## Computed values of volume per atom and density, crystals of the Cu3Au type

Listed below are the volume per atom and density of 17 crystals of the Cu3Au type, as calculated with PBE in VASP 6.6.1. The column with the mean atomic mass needs no calculation, since the formula alone determines it.

```
crystal  volume per atom (Å³)  density (g/cm³)  mean atomic mass (u)
Be3H                      7.4             1.58                     7
V3H                      11.6             5.51                    38
FeP3                     13.2             4.68                    37
RuSi3                    13.5             5.70                    46
SrB3                     14.2             3.51                    30
Al3Os                    14.5             7.77                    68
TaSi3                    14.7             7.47                    66
Li3V                     17.2             1.74                    18
Hf3B                     17.5            12.96                   137
CsV3                     17.7             6.70                    71
CdS3                     18.6             4.66                    52
Mg3Be                    18.8             1.80                    20
SbSe3                    22.3             6.68                    90
Y3Rh                     25.3             6.07                    92
MoBi3                    26.6            11.28                   181
HfPb3                    27.5            12.07                   200
Sr3Ta                    36.9             4.99                   111
```

In most cases, the crystal with the larger volume per atom also has the higher mean atomic mass. This does not hold for Mg3Be and Al3Os. The volume per atom of Mg3Be is larger (18.8 Å³ against 14.5 Å³), but its mean atomic mass of 20 u is lower than the 68 u of Al3Os.